For 9 films with (11-20) faces that contain sulfur I ran MACE-MPA-0 calculations in MACE 0.3.16. The table shows the resulting mean nearest-neighbour distance and surface energy.

| crystal | crystal structure | film | mean nearest-neighbour distance (Å) | surface energy (J/m²) |
|---|---|---|---|---|
| Be2Cd2TeS3(11-20) | P3m1 | 3.9 Å | 2.2454 | 0.01 |
| Be3CdTe2S2(11-20) | R3m | 9.8 Å | 2.2656 | 0.20 |
| MgZn3Se2S2(11-20) | P3m1 | 7.8 Å | 2.3717 | 0.29 |
| VTl2CS(11-20) | P-6m2 | 6.9 Å | 2.3948 | 0.25 |
| Mg4CdS5(11-20) | R3m | 8.1 Å | 2.4144 | 0.50 |
| Mg2SeS(11-20) | R-3m | 3.8 Å | 2.4451 | 0.49 |
| ZnCd2SeS2(11-20) | P3m1 | 8.3 Å | 2.4550 | 0.24 |
| HgPbS2(11-20) | R3m | 6.1 Å | 2.5658 | 0.21 |
| KBiS2(11-20) | R-3m | 4.2 Å | 2.6975 | 0.21 |

The surface energy tells you little about the mean nearest-neighbour distance in this table. I don't see a consistent pattern. Taking only the 3 crystals that contain magnesium, the average surface energy is 0.43 J/m². The remaining crystals average 0.19 J/m².